We ran PET-MAD-S 1.6 calculations in UPET for 10 elemental crystals. The table shows the resulting shear modulus, mean nearest-neighbour distance and Poisson's ratio.

| crystal | structure | shear modulus (GPa) | mean nearest-neighbour distance (Å) | Poisson's ratio |
|---|---|---|---|---|
| Cr | bcc | 123.1 | 2.4588 | 0.19 |
| Ge | Pm-3m | 37.7 | 2.6746 | 0.28 |
| Re | fcc | 192.3 | 2.7519 | 0.23 |
| Ag | P6_3/mmc | 30.7 | 2.9085 | 0.34 |
| Sn | Pm-3m | 24.9 | 3.0593 | 0.27 |
| Li | R-3m | 6.4 | 3.0928 | 0.29 |
| Hf | hcp | 48.9 | 3.1405 | 0.25 |
| Zr | hcp | 31.9 | 3.1984 | 0.33 |
| Sr | bcc | 4.4 | 4.1679 | 0.37 |
| Cs | bcc | 1.2 | 5.3454 | 0.23 |

The shear modulus is highest for Re, with 192.3 GPa, and lowest for Cs, with 1.2 GPa. Crystals with a larger mean nearest-neighbour distance mostly have a lower shear modulus. The trend fails for Hf and Ag. Hf has the larger mean nearest-neighbour distance of the two, 3.1405 Å against 2.9085 Å. Still, its shear modulus is higher, at 48.9 GPa against 30.7 GPa.